Below are change in volume per atom, distance to the site's neighbours and maximum gap near the Fermi level for 14 point defects in crystals that contain tellurium. Every value is a calculated result. The calculations used r2SCAN and were run in the unnamed code.

| crystal | crystal structure | defect | change in volume (%) | mean distance to neighbours (Å) | max. gap near the Fermi level (eV) |
|---|---|---|---|---|---|
| SnTe | rock salt | 3.7% S | 1.5 | 3.132 | 0.44 |
| MgTe | R3m | Ca-doped, cell of 42 atoms | 1.3 | 3.018 | 3.13 |
| GaInTe2 | I4/mcm | Ti-doped, cell of 32 atoms | 0.9 | 2.636 | 0.22 |
| GaInCuAgTe4 | I-4 | 20% Hg | 0.7 | 2.812 | 0.51 |
| ZnTe | zinc blende | 6.25% Cl | -0.1 | 2.650 | 1.57 |
| ZnCdTe2 | R3m | 25% Al | -0.3 | 2.713 | 1.17 |
| Pb4TeSe3 | Cmmm | Bi-doped, cell of 32 atoms | -0.3 | 3.170 | 0.32 |
| AlAgSnTe4 | I-4 | Hg-doped, cell of 35 atoms | -0.4 | 2.839 | 0.88 |
| Mg2Zn2Hg3Te7 | Cm | 14.3% Sb | -0.4 | 2.753 | 0.33 |
| HgTe | P3_221 | 8.33% Sb, +2.25% biaxial strain in the (0001) plane | -0.8 | 2.710 | 0.63 |
| TaCu3Te4 | P-43m | Se-doped, cell of 32 atoms | -0.9 | 2.465 | 1.27 |
| Zn5CdTeSe5 | Cm | 10% Cu | -1.0 | 2.425 | 1.36 |
| Cu2GeTeS2 | Imm2 | N-doped, cell of 30 atoms | -3.0 | 1.918 | 0.43 |
| MgCu2GeTe4 | I-42m | 12.5% As | -3.2 | 2.429 | 0.31 |

In this table, a larger distance to the site's neighbours tends to go with a larger change in volume per atom. The tendency has exceptions. The tendency does not hold for every pair. For Hg-doped AlAgSnTe4, the distance to the site's neighbours is larger than for Ti-doped GaInTe2 (2.839 Å and 2.636 Å), but the change in volume per atom is smaller (-0.4 % and 0.9 %). Compare Se-doped TaCu3Te4 with MgCu2GeTe4 with 12.5% As. Their distance to the site's neighbours values, 2.465 Å and 2.429 Å, are nearly the same. Their change in volume per atom values, -0.9 % and -3.2 %, are clearly different. Averaged over the 4 crystals that contain copper, the distance to the site's neighbours is 2.406 Å. Averaged over the others, it is 2.805 Å. The largest distance to the site's neighbours in the table is that of Bi-doped Pb4TeSe3, 3.170 Å. The smallest is that of N-doped Cu2GeTeS2, 1.918 Å.